## Computed values: change in volume per atom, gap between filled and empty levels and distance to the site's neighbours of point defects in crystals that contain caesium

Each row is one of 6 point defects in crystals that contain caesium. The change in volume per atom, gap between filled and empty levels and distance to the site's neighbours come from calculations with PBEsol. The program was VASP.

```
crystal   crystal structure                      defect  change in volume (%)  gap between filled and empty levels (eV)  mean distance to neighbours (Å)
Cs4ZnCl6              Im-3m  Br-doped, cell of 33 atoms                 0.812                                      3.45                             3.47
CsH               rock salt   K-doped, cell of 54 atoms                -1.089                                      2.06                             2.96
CsCdBr3            P6_3/mmc  In-doped, cell of 30 atoms                 1.116                                      0.15                             2.87
Cs2PtI6               Fm-3m  Ga-doped, cell of 36 atoms                -0.793                                      0.00                             2.79
Cs2MnS2                Ibam                       25% P                -0.043                                      0.00                             2.34
Cs2ReCl6              Fm-3m  Te-doped, cell of 36 atoms                 0.946                                      0.00                             2.51
```

Here gap between filled and empty levels and distance to the site's neighbours mostly rise together. A larger gap between filled and empty levels usually comes with a larger distance to the site's neighbours.